## Crystals that contain aluminium compared by density, volume per atom and Fermi velocity

Here are 9 crystals that contain aluminium. Their density, volume per atom and Fermi velocity were calculated with PBEsol in VASP.

| crystal | density (g/cm³) | volume per atom (Å³) | mean Fermi velocity (×10⁵ m/s) |
|---|---|---|---|
| AlCuPt2 (P3m1) | 14.252 | 14.0 | 6.160 |
| AlRh (NiAs type) | 7.826 | 13.8 | 5.098 |
| AlCo3 (P-6m2) | 7.634 | 11.1 | 3.087 |
| TaAl2 (fluorite) | 6.529 | 19.9 | 3.707 |
| Al2CuAg (R3m) | 6.252 | 15.0 | 9.065 |
| Al3Ru (P-6m2) | 5.005 | 15.1 | 5.316 |
| Al3Mo (Cu3Au type) | 4.921 | 14.9 | 3.908 |
| AlGa (R-3m) | 4.794 | 16.7 | 14.169 |
| LiY2Al (Heusler) | 3.732 | 23.6 | 2.326 |

Where the density is higher, the volume per atom is mostly smaller. TaAl2 breaks the pattern relative to Al3Mo, with a higher density (6.529 g/cm³ vs 4.921 g/cm³) but a larger volume per atom (19.9 Å³ vs 14.9 Å³). Although TaAl2 has the larger volume per atom, its atoms average 78.3 u while those of Al3Mo average 44.2 u. Density is mean atomic mass divided by volume per atom, so TaAl2 ends up the denser of the two. AlCuPt2 tops the table in density with 14.252 g/cm³, while LiY2Al sits at the bottom with 3.732 g/cm³.